**A computational survey of net spin moment per atom, mean nearest-neighbour distance, work function and surface energy in films with (110) faces**

This table lists 10 films with (110) faces together with their net spin moment per atom, mean nearest-neighbour distance, work function and surface energy, each computed with PBE as implemented in Quantum ESPRESSO 7.5.

```
crystal        crystal structure    film  net moment per atom (μB)  mean nearest-neighbour distance (Å)  work function (eV)  surface energy (J/m²)
Fe3C2(110)                I4/mmm   6.0 Å                     0.764                                 1.88                 4.9                  0.708
Fe2NiPt(110)                Pmmm   8.6 Å                     1.716                                 2.51                 4.9                  1.881
FeCo(110)              CsCl type  12.1 Å                     2.259                                 2.43                 4.8                  2.270
Fe2CoNi(110)              P4/mmm   8.2 Å                     2.040                                 2.41                 4.7                  1.913
FeCo2Ge(110)             Heusler   4.1 Å                     1.331                                 2.39                 4.6                  1.681
FeNi(110)                 P4/mmm  10.7 Å                     1.702                                 2.49                 4.6                  2.393
MnPtSb(110)         half-Heusler   6.6 Å                     1.349                                 2.64                 4.5                  0.997
MnInNi2(110)             Heusler   6.4 Å                     1.102                                 2.54                 4.5                  1.334
Fe3Ni2(110)               I4/mmm   3.5 Å                     2.050                                 2.43                 4.5                  2.310
Mn3Zn2Al(110)             P4/mmm   7.8 Å                     1.539                                 2.61                 4.3                  1.684
```

- Values of the net spin moment per atom range from 0.764 μB for Fe3C2(110) to 2.259 μB for FeCo(110).
- A higher surface energy is, for the most part, accompanied by a larger net spin moment per atom.
- One exception is FeNi(110) relative to FeCo(110). The surface energy is 2.393 J/m² for FeNi(110) and 2.270 J/m² for FeCo(110), but the net spin moment per atom of FeNi(110), 1.702 μB, is smaller than the 2.259 μB of FeCo(110).
- The 3 crystals that contain cobalt have a mean net spin moment per atom of 1.877 μB, compared with 1.460 μB for the remainder.